# Crystals of space group P3m1 that contain selenium compared by minimum direct gap and lattice parameter a

Here are 8 crystals of space group P3m1 that contain selenium with their minimum direct gap and lattice parameter a, all calculated with PBE+D3(BJ) in VASP.

```
crystal,minimum direct gap (eV),a (Å)
AgBiSe2,1.1,4.760
In8Se5S3,0.4,3.978
Ga3In5Se6S2,0.5,3.891
Ga8Te3Se3S2,0.2,3.851
ZrHfSnSe6,0.9,3.763
Hf3PtSe5S3,1.0,3.674
ZrSn3SeS7,1.1,3.673
TiSn4Se2S8,0.2,3.651
```

Here the lattice parameter a and the minimum direct gap seem unrelated, at least in any way the table makes clear.